## Crystals of space group C2: calculated band gaps

Below are band gaps of 13 crystals of space group C2. They come from HSE06 calculations run in the unnamed code. The geometries used here were relaxed with PBEsol first. Unlike the other columns, the mean atomic mass follows from the formula and was not calculated.

| crystal | mean atomic mass (u) | band gap (eV) |
|---|---|---|
| KCuH2O2 | 22.78 | 4.099 |
| SnC3O8 | 23.56 | 4.800 |
| B3BiO6 | 33.74 | 5.259 |
| Ge2SnO6 | 40.00 | 4.417 |
| LuScGe2O7 | 43.38 | 5.875 |
| LaYGe2O7 | 44.10 | 5.710 |
| Y2TaNbO8 | 48.30 | 5.226 |
| Cs2Ag2SiGeO6 | 56.52 | 2.941 |
| Si6Ge7Sn | 56.83 | 1.076 |
| Zr3Hf2VN6 | 63.80 | 0.000 |
| Cu5Sn | 72.74 | 0.000 |
| Cd2Sn2Sb3P | 107.31 | 0.343 |
| Ag5Sn | 109.68 | 0.000 |

On the whole, the mean atomic mass drops as the band gap rises. LaYGe2O7 and KCuH2O2 go against the tendency. The band gap is larger for LaYGe2O7, at 5.710 eV against 4.099 eV. Its mean atomic mass is still higher, at 44.10 u against 22.78 u.